Calculated values of longitudinal speed of sound and Debye temperature for 14 crystals that contain oxygen follow. Method: PET-OMat-S. Program: UPET. Mean atomic mass is taken from the formula, not from the calculations.

| crystal | structure | mean atomic mass (u) | longitudinal speed of sound (km/s) | elastic Debye temperature (K) |
|---|---|---|---|---|
| AlRu2BiO6 | R3 | 53 | 5.672 | 351.51 |
| HfTi2TaO8 | Pmmm | 49 | 6.951 | 542.32 |
| Hf4TiSi2GeO16 | P-4m2 | 48 | 6.842 | 519.34 |
| W2SO9 | Cmmm | 45 | 7.638 | 645.47 |
| TiTaNb2O8 | Cm | 45 | 6.467 | 430.24 |
| Sc2FeBiO6 | R3 | 45 | 6.160 | 464.48 |
| Sr2VSbO6 | Amm2 | 44 | 4.991 | 349.81 |
| BaCaMo2O8 | I-4 | 41 | 4.547 | 305.85 |
| MgRuO3 | R-3 | 35 | 6.325 | 461.52 |
| V2Cu2O7 | C2/m | 31 | 4.027 | 303.69 |
| Li3Fe3PdO8 | R-3m | 28 | 6.054 | 508.59 |
| BeMoO4 | F-43m | 28 | 7.054 | 430.85 |
| Si3SnO8 | Immm | 28 | 9.126 | 831.72 |
| Li2CrCoO4 | C2/m | 24 | 6.994 | 631.27 |

The highest Debye temperature belongs to Si3SnO8, at 831.72 K. The lowest Debye temperature belongs to V2Cu2O7, at 303.69 K. A higher longitudinal speed of sound mostly goes with a higher Debye temperature in this table. TiTaNb2O8 has a higher longitudinal speed of sound than Li3Fe3PdO8 (6.467 km/s against 6.054 km/s). Its Debye temperature is nevertheless lower: 430.24 K against 508.59 K.